Crystals of space group Cmmm and their calculated density, volume per atom and formation energy

For 8 crystals of space group Cmmm, the density, volume per atom and formation energy were obtained from PET-OMat-S calculations in UPET and are collected in the following table.

```
crystal     density (g/cm³)  volume per atom (Å³)  formation energy (eV/atom)
ZrFeH2                  6.9                  8.97                     -0.2385
ThWB4                  11.1                 11.42                     -0.5395
TiSnSe4                 5.2                 25.80                     -0.5458
ZrTi2TaSi4              6.2                 15.96                     -0.4507
MnZn3                   7.5                 13.95                      0.0065
ZrSnTe4                 5.6                 35.64                     -0.3419
Sr3HfSn2S9              4.2                 25.33                     -1.0993
TaFeSe4                 7.2                 21.31                     -0.3593
```

The smallest volume per atom is obtained for ZrFeH2, with 8.97 Å³, and the largest for ZrSnTe4, with 35.64 Å³. A higher density is generally accompanied by a smaller volume per atom, although the trend is not strict. This tendency does not hold for MnZn3 and ZrFeH2. Although MnZn3 has the higher density of the two (7.5 g/cm³ against 6.9 g/cm³), its volume per atom, 13.95 Å³, is larger than that of ZrFeH2, 8.97 Å³. For MnZn3, a larger volume per atom is found than for ZrFeH2, yet its density is higher. The reason is the mean atomic mass, which amounts to 62.77 u for MnZn3 and 37.27 u for ZrFeH2. Because the density is the ratio of mean atomic mass to volume per atom, the heavier atoms of MnZn3 account for the difference. An additional counterexample is provided by ZrSnTe4 relative to Sr3HfSn2S9. The higher density is found for ZrSnTe4 (5.6 g/cm³, as opposed to 4.2 g/cm³), while the volume per atom of ZrSnTe4, at 35.64 Å³, is larger than that of Sr3HfSn2S9 at 25.33 Å³. The greater density of ZrSnTe4 relative to Sr3HfSn2S9 is caused by the mean atomic mass alone: 120.06 u for ZrSnTe4 against 64.49 u for Sr3HfSn2S9. This more than offsets the larger volume per atom of ZrSnTe4, given that the density is obtained by dividing the mean atomic mass by the volume per atom. When the crystals are grouped, the 3 that contain tin show a mean volume per atom of 28.92 Å³, while the remainder show 14.32 Å³.